Elastic constant C33, bulk modulus and mean nearest-neighbour distance for a set of crystals that contain nitrogen

For 6 crystals that contain nitrogen, the elastic constant C33, bulk modulus and mean nearest-neighbour distance were calculated with PBEsol using the unnamed plane-wave code, and the results are collected in the table below. Whereas the other quantities were calculated, the mean atomic mass is fixed by the chemical formula.

| crystal | structure | C33 (GPa) | bulk modulus (GPa) | mean atomic mass (u) | mean nearest-neighbour distance (Å) |
|---|---|---|---|---|---|
| WN2 | P-6m2 | 1019 | 378.22 | 70.62 | 1.63 |
| Ti2RuC2N | P-3m1 | 443 | 299.76 | 39.14 | 2.12 |
| Zr3HfN4 | P-6m2 | 550 | 268.39 | 63.52 | 2.27 |
| ScGaN2 | P4/mmm | 343 | 207.99 | 35.67 | 2.18 |
| HfCuN2 | P3m1 | 355 | 204.12 | 67.51 | 2.00 |
| LaIn2N3 | P-3m1 | 263 | 151.68 | 68.43 | 2.41 |

In most cases, a higher bulk modulus is accompanied by a higher elastic constant C33. Compared with Zr3HfN4, Ti2RuC2N has the higher bulk modulus (299.76 GPa against 268.39 GPa) and nevertheless the lower elastic constant C33 (443 GPa against 550 GPa), contrary to the tendency.